## Comparing density of states near the Fermi level, volume per atom and density across crystals of two elements

The table below lists the density of states near the Fermi level, volume per atom and density of 8 crystals of two elements, and every value in it was calculated with PBE in VASP.

| crystal | DOS within 0.2 eV of the Fermi level (states/eV per atom) | volume per atom (Å³) | density (g/cm³) |
|---|---|---|---|
| Cu4Pt (Immm) | 0.367 | 12.8 | 11.63 |
| InS (zinc blende) | 0.585 | 31.5 | 3.87 |
| V3Pt (Pm-3n) | 1.407 | 13.9 | 10.38 |
| Cr3B4 (Immm) | 0.669 | 8.0 | 5.93 |
| Ge3N2 (R-3m) | 0.299 | 13.0 | 6.29 |
| ZrAl (CsCl type) | 1.143 | 19.4 | 5.05 |
| LuTi5 (P6/mmm) | 1.955 | 20.1 | 5.72 |
| AlRu (NiAs type) | 0.568 | 14.1 | 7.53 |

There is a clear inverse trend between the density and the volume per atom. On the whole, the crystals with a higher density show a smaller volume per atom. Not every pair follows the trend, however. V3Pt has a higher density than Cr3B4, with 10.38 g/cm³ compared with 5.93 g/cm³, but its volume per atom of 13.9 Å³ is larger than the 8.0 Å³ of Cr3B4. Although V3Pt has the larger volume per atom, it is the denser of the two. This is because its atoms are heavier on average, at 87.0 u against 28.5 u for Cr3B4, and density is the mean atomic mass divided by the volume per atom.